### Mean nearest-neighbour distance, electron affinity and surface energy across films with (110) faces that contain oxygen

The table lists the mean nearest-neighbour distance, electron affinity and surface energy of 10 films with (110) faces that contain oxygen, which we calculate with HSE06 in the unnamed code.

| crystal | crystal structure | film | mean nearest-neighbour distance (Å) | electron affinity (eV) | surface energy (J/m²) |
|---|---|---|---|---|---|
| Ti3Pb2O8(110) | C2/m | 16.0 Å | 1.9471 | 2.465 | 0.539 |
| NbBiO4(110) | Cmc2_1 | 3.8 Å | 1.9447 | 3.503 | 0.307 |
| YTaO4(110) | C2/c | 14.2 Å | 1.9523 | 1.021 | 1.115 |
| Ba4P2O(110) | Cmce | 6.5 Å | 2.7400 | 1.480 | 0.448 |
| Ca2Ge3O8(110) | C2/m | 5.1 Å | 1.8335 | 3.172 | 0.797 |
| MgSiO3(110) | Cmcm | 5.2 Å | 1.7496 | 2.465 | 0.931 |
| Sr2SnO4(110) | Cmce | 7.8 Å | 2.1013 | 1.935 | 1.091 |
| MgVO3(110) | Cmcm | 9.3 Å | 1.7722 | 2.238 | 1.284 |
| HfO2(110) | Pca2_1 | 3.6 Å | 1.9756 | 1.741 | 1.225 |
| ZrO2(110) | P2_1/c | 10.9 Å | 2.0359 | 1.537 | 1.347 |

The mean nearest-neighbour distance mostly decreases as the electron affinity increases: a larger electron affinity usually comes with a smaller mean nearest-neighbour distance. Sr2SnO4(110) departs from this trend: its electron affinity is larger than that of YTaO4(110) (1.935 eV against 1.021 eV), yet its mean nearest-neighbour distance is larger (2.1013 Å against 1.9523 Å). The comparison of NbBiO4(110) with MgSiO3(110) yields another exception. Here NbBiO4(110) shows the larger electron affinity, 3.503 eV against 2.465 eV, and nonetheless its mean nearest-neighbour distance is larger, 1.9447 Å against 1.7496 Å. Of all crystals listed, Ba4P2O(110) shows the largest mean nearest-neighbour distance, at 2.7400 Å, while MgSiO3(110) shows the smallest, at 1.7496 Å.